Below are change in volume per atom and distance to the site's neighbours of 9 point defects in crystals that contain sulfur, calculated with SevenNet-l3i5 using SevenNet 0.13.0.

<table>
<tr><th>crystal</th><th>crystal structure</th><th>defect</th><th>change in volume (%)</th><th>mean distance to neighbours (Å)</th></tr>
<tr><td>AlInCu2S4</td><td>I-4</td><td>Pb-doped, cell of 32 atoms</td><td>4.933</td><td>2.80</td></tr>
<tr><td>LiAlS2</td><td>P3m1</td><td>Sn-doped, cell of 36 atoms</td><td>2.614</td><td>2.73</td></tr>
<tr><td>CsCrS2</td><td>R-3m</td><td>Sb-doped, cell of 28 atoms</td><td>2.730</td><td>2.66</td></tr>
<tr><td>Mg6Se5S</td><td>C2/m</td><td>P-doped, cell of 48 atoms</td><td>0.277</td><td>2.64</td></tr>
<tr><td>Co3S4</td><td>Fd-3m</td><td>12.5% Te</td><td>5.011</td><td>2.52</td></tr>
<tr><td>NaLi2PS4</td><td>I-4</td><td>Te-doped, cell of 32 atoms</td><td>1.941</td><td>2.50</td></tr>
<tr><td>In5AgSe4S4</td><td>P-42m</td><td>P-doped, cell of 28 atoms</td><td>−1.429</td><td>2.49</td></tr>
<tr><td>CdAg2SnSe2S2</td><td>Fmm2</td><td>25% Zn</td><td>−1.729</td><td>2.46</td></tr>
<tr><td>CuBS2</td><td>I-42d</td><td>Ag-doped, cell of 40 atoms</td><td>1.599</td><td>2.45</td></tr>
</table>

Co3S4 with 12.5% Te tops the table in change in volume per atom with 5.011 %, while CdAg2SnSe2S2 with 25% Zn sits at the bottom with −1.729 %. A larger distance to the site's neighbours usually goes with a larger change in volume per atom. Sn-doped LiAlS2 breaks the pattern relative to Co3S4 with 12.5% Te, with a larger distance to the site's neighbours (2.73 Å vs 2.52 Å) but a smaller change in volume per atom (2.614 % vs 5.011 %). A further case is P-doped Mg6Se5S, whose distance to the site's neighbours of 2.64 Å is larger than the 2.50 Å of Te-doped NaLi2PS4, even though its change in volume per atom of 0.277 % is smaller than the 1.941 % of Te-doped NaLi2PS4. Te-doped NaLi2PS4 and P-doped In5AgSe4S4 have nearly the same distance to the site's neighbours (2.50 Å, 2.49 Å) but clearly different change in volume per atom: 1.941 % vs −1.429 %.